### Debye temperature and volume per atom, calculated for crystals of 5 elements

This table holds calculated Debye temperature and volume per atom for 10 crystals of 5 elements. The method was MACE-MPA-0, and the program was MACE.

| crystal | structure | elastic Debye temperature (K) | volume per atom (Å³) |
|---|---|---|---|
| HfSiGeSnO8 | Pmmm | 593.90 | 10.889 |
| BaSrTiNbO6 | Pmmm | 543.02 | 13.365 |
| SrTiSnPbO6 | P4_2/mmc | 492.80 | 13.115 |
| Ti3Ag2P6TeO24 | R3 | 465.84 | 13.736 |
| ScGa2In3Cu6O12 | P-31m | 387.10 | 13.184 |
| BaSrCd2As4O14 | P1 | 313.32 | 14.986 |
| Al2In2SbAs2P | Pmm2 | 273.62 | 26.893 |
| Al2In4B2Sb7As | Amm2 | 207.82 | 28.932 |
| BaLiAgGeSe4 | I-4 | 192.27 | 26.755 |
| MnIn2AgSeS3 | Cm | 174.82 | 25.821 |

Al2In4B2Sb7As has the largest volume per atom in the table, 28.932 Å³. The smallest belongs to HfSiGeSnO8, with 10.889 Å³. Where the Debye temperature is higher, the volume per atom is mostly smaller. An exception is Al2In2SbAs2P. Its Debye temperature, 273.62 K, is higher than that of MnIn2AgSeS3, 174.82 K, but its volume per atom, 26.893 Å³, is larger than the 25.821 Å³ of MnIn2AgSeS3. For the 6 crystals that contain oxygen, the volume per atom averages 13.213 Å³. The remaining crystals average 27.100 Å³.